# Crystals of the WC type: heat capacity at 300 K and elastic constant C12

Calculated with PET-OMAD-S in UPET 0.3.1: heat capacity at 300 K and elastic constant C12 for 14 crystals of the WC type.

```
crystal,isobaric heat capacity at 300 K (J/(K·mol of atoms)),C12 (GPa)
TaN,19.3,181.5
NbC,19.7,150.0
TaC,20.0,149.7
NbP,21.9,107.5
HfS,22.5,89.3
NbAs,23.3,88.5
MoSb,23.6,88.3
ZrSe,23.6,65.2
IrRu,23.7,187.5
HfSe,23.9,77.5
CuRu,24.0,235.5
ZrTe,24.1,52.2
CuIr,24.3,207.7
CuPt,24.7,164.1
```

Between heat capacity at 300 K and elastic constant C12 the table shows no evident link. The 3 crystals that contain copper have a mean elastic constant C12 of 202.4 GPa, the rest 112.5 GPa.